### Band gaps across crystals that contain nitrogen

The table lists the band gaps of 8 crystals that contain nitrogen, calculated with LDA in Elk. All structures were relaxed with PBEsol before these calculations. The formula alone fixes the mean atomic mass, so it is not a calculated result.

| crystal | structure | band gap (eV) | mean atomic mass (u) |
|---|---|---|---|
| TaN | zinc blende | 0.00 | 97 |
| Zr2TaN3 | I4/mmm | 0.00 | 68 |
| HfTi3N4 | P4/mmm | 0.00 | 47 |
| Ca3AsN | Pnma | 0.78 | 42 |
| Sc3GaN4 | Cmmm | 0.38 | 33 |
| TiN | rock salt | 0.00 | 31 |
| YScAl2N4 | Cmmm | 0.65 | 30 |
| ScAlN2 | Pmc2_1 | 1.59 | 25 |

Crystals that contain scandium (3 of them) reach a mean band gap of 0.87 eV, against 0.16 eV for the rest. The table shows a tendency for the mean atomic mass to decrease as the band gap increases. Compare Ca3AsN with TiN: Ca3AsN has the larger band gap (0.78 eV versus 0.00 eV) but the higher mean atomic mass (42 u versus 31 u).